The following 10 crystals that contain nickel were calculated with PBEsol in VASP. The table gives their mean nearest-neighbour distance and net spin moment per atom.

| crystal | mean nearest-neighbour distance (Å) | net moment per atom (μB) |
|---|---|---|
| FeCoNi6B4 (Amm2) | 2.101 | 0.20 |
| NiWPb2O6 (Fm-3m) | 2.109 | 0.20 |
| TlNiAgF4 (I4mm) | 2.125 | 0.29 |
| Fe3Co2Ni (Cmmm) | 2.420 | 2.01 |
| MnFeNi2 (Pmm2) | 2.428 | 1.21 |
| Fe2CoNi (Cmmm) | 2.473 | 1.77 |
| InNi3Pd3Sn (Pmm2) | 2.497 | 0.18 |
| LaNi4Cu (P-6m2) | 2.499 | 0.09 |
| FeCoNiPt (P4/mmm) | 2.503 | 1.38 |
| CoNi6Pt (Fm-3m) | 2.503 | 0.74 |

The net spin moment per atom ranges from 0.09 μB for LaNi4Cu to 2.01 μB for Fe3Co2Ni. Sorting by mean nearest-neighbour distance does not produce any recognizable order in the net spin moment per atom.